The minimum direct gap and effective hole mass below were calculated for 13 crystals that contain arsenic with PBE+D3, using GPAW 26.7.0. Structures were relaxed beforehand with PBEsol. Mean atomic masses are fixed by the formulas and need no calculation.

| crystal | structure | minimum direct gap (eV) | hole mass (mₑ) | mean atomic mass (u) |
|---|---|---|---|---|
| In4AsP3 | Cm | 0.379 | 0.08 | 78 |
| In4AsP3 | P3m1 | 0.360 | 0.10 | 78 |
| AlGa2As2P | I-4m2 | 1.393 | 0.18 | 58 |
| Ga5AsP4 | Cm | 1.622 | 0.20 | 55 |
| B2SbAs | R3m | 1.454 | 0.23 | 55 |
| Al3Ga2As3P2 | Cm | 1.776 | 0.23 | 51 |
| Al2AsP | R3m | 2.252 | 0.28 | 40 |
| Al4Ga4AsP7 | P3m1 | 1.287 | 0.29 | 42 |
| Al2Ga2AsP3 | Pm | 1.472 | 0.30 | 45 |
| Al3AsP2 | P3m1 | 2.412 | 0.31 | 36 |
| Al4AsP3 | Cm | 1.704 | 0.32 | 34 |
| Ca3AsCl3 | Pm-3m | 1.758 | 0.40 | 43 |
| TlAsO4 | I-4 | 2.142 | 5.01 | 57 |

A larger minimum direct gap tends to go with a larger effective hole mass. Against this tendency, the minimum direct gap of Ga5AsP4 exceeds that of Al4Ga4AsP7 (1.622 eV against 1.287 eV), while its effective hole mass is smaller: 0.20 mₑ against 0.29 mₑ. A further exception is Al2AsP against Al4AsP3: its minimum direct gap is larger (2.252 eV against 1.704 eV), but its effective hole mass is smaller (0.28 mₑ against 0.32 mₑ).